# Computed elastic constant C33 and transverse speed of sound of crystals of four elements

This table holds elastic constant C33 and transverse speed of sound of 8 crystals of four elements. None of it is measured. I calculated everything with PET-MAD-S 1.6 in UPET 0.3.1. I took the mean atomic mass from the formula, not from the calculations.

| crystal | structure | mean atomic mass (u) | C33 (GPa) | transverse speed of sound (km/s) |
|---|---|---|---|---|
| Ti3Mo3C2N4 | P3m1 | 42.6 | 563.11 | 4.97 |
| TiNb3WC5 | R3m | 57.0 | 412.58 | 4.15 |
| Zr4AlSiN2 | P-6m2 | 56.0 | 227.17 | 3.98 |
| Ca3Ag3SbP2 | P-6 | 69.7 | 111.87 | 2.62 |
| CdSnTeS | P4/mmm | 97.7 | 135.38 | 2.10 |
| K2ZnCdSb2 | P-6m2 | 83.3 | 23.35 | 2.09 |
| KSr2AsCl2 | P-6m2 | 60.0 | 55.12 | 1.96 |
| Zn3Hg3Te4Se2 | P3m1 | 122.2 | 86.94 | 1.61 |

Of all entries, Ti3Mo3C2N4 has the highest transverse speed of sound (4.97 km/s) and Zn3Hg3Te4Se2 the lowest (1.61 km/s). A higher transverse speed of sound tends to go with a higher elastic constant C33, though not in every case. One exception: K2ZnCdSb2 has a higher transverse speed of sound than Zn3Hg3Te4Se2, 2.09 km/s against 1.61 km/s, but its elastic constant C33 is lower, 23.35 GPa against 86.94 GPa.